Table: electron affinity, mean nearest-neighbour distance and ionisation energy for films with (110) faces

Here I collect 8 films with (110) faces together with their electron affinity, mean nearest-neighbour distance and ionisation energy. All values come from my own LDA calculations in VASP 6.6.1.

| crystal | crystal structure | film | electron affinity (eV) | mean nearest-neighbour distance (Å) | ionisation energy (eV) |
|---|---|---|---|---|---|
| RbBr(110) | CsCl type | 16.8 Å | 1.716 | 3.4201 | 5.437 |
| ZrHfO4(110) | I4_1/a | 3.5 Å | 2.744 | 1.9708 | 6.332 |
| MgO(110) | zinc blende | 6.4 Å | 2.962 | 1.8935 | 5.877 |
| Si2N2O(110) | Cmc2_1 | 18.7 Å | 3.244 | 1.6549 | 6.960 |
| PbSe(110) | rock salt | 8.7 Å | 3.913 | 2.8255 | 4.817 |
| InAs(110) | zinc blende | 10.7 Å | 4.436 | 2.6007 | 5.037 |
| AlAs(110) | zinc blende | 10.1 Å | 4.805 | 2.4279 | 5.522 |
| TiO2(110) | P4_2/mnm | 12.9 Å | 5.685 | 1.8561 | 7.707 |

Of the crystals in the table, RbBr(110) has the largest mean nearest-neighbour distance (3.4201 Å) and Si2N2O(110) the smallest (1.6549 Å). If I compare two crystals from the table, the one with the larger mean nearest-neighbour distance more often than not has the lower ionisation energy. Not every pair fits. For RbBr(110) and PbSe(110) the mean nearest-neighbour distance is 3.4201 Å and 2.8255 Å, the ionisation energy 5.437 eV and 4.817 eV, so RbBr(110) has the higher ionisation energy in spite of its larger mean nearest-neighbour distance.